Calculated electron affinity and ionisation energy of films with (010) faces that contain phosphorus

For this entry we calculated the electron affinity and ionisation energy of 17 films with (010) faces that contain phosphorus, using PBE as implemented in GPAW. Keep in mind that the geometries were taken from a PBEsol relaxation done beforehand.

```
crystal            crystal structure    film  electron affinity (eV)  ionisation energy (eV)
AlInP2(010)                   Pmc2_1  20.8 Å                    3.89                     5.3
Al2GaInP4(010)                    Cm   7.9 Å                    4.19                     5.6
GaInAsP(010)                      Pm  10.2 Å                    3.94                     5.0
GaIn2AsP2(010)                  Imm2  18.4 Å                    4.12                     5.0
Al3Ga2As2P3(010)                  Cm   7.8 Å                    4.24                     5.4
Al2GaAsP2(010)                  Imm2  11.7 Å                    4.30                     5.3
Ga2AsP(010)                       Cm  17.6 Å                    3.72                     5.0
AlB3PN3(010)                      Cm   7.0 Å                    4.14                     5.0
AlGa4InAs2P4(010)                 Cm   5.9 Å                    5.00                     5.2
Al6Sb3AsP2(010)                   Cm  18.6 Å                    4.16                     4.6
Al3GaP4(010)                      Cm   9.6 Å                    3.97                     5.7
Ga2InAsP2(010)                  Imm2  18.0 Å                    4.38                     5.0
AlGa5P6(010)                      Cm   5.8 Å                    5.11                     5.5
AlGaInP3(010)                     Cm   7.9 Å                    4.11                     5.5
Al2GaP3(010)                    Imm2   5.8 Å                    4.91                     5.5
AlInAsP(010)                      Pm   6.1 Å                    4.74                     5.2
In3Sb2P(010)                    Imm2  20.1 Å                    4.31                     4.5
```

The electron affinity ranges from 3.72 eV for Ga2AsP(010) up to 5.11 eV for AlGa5P6(010). Knowing the electron affinity of a crystal here does not tell you much about its ionisation energy.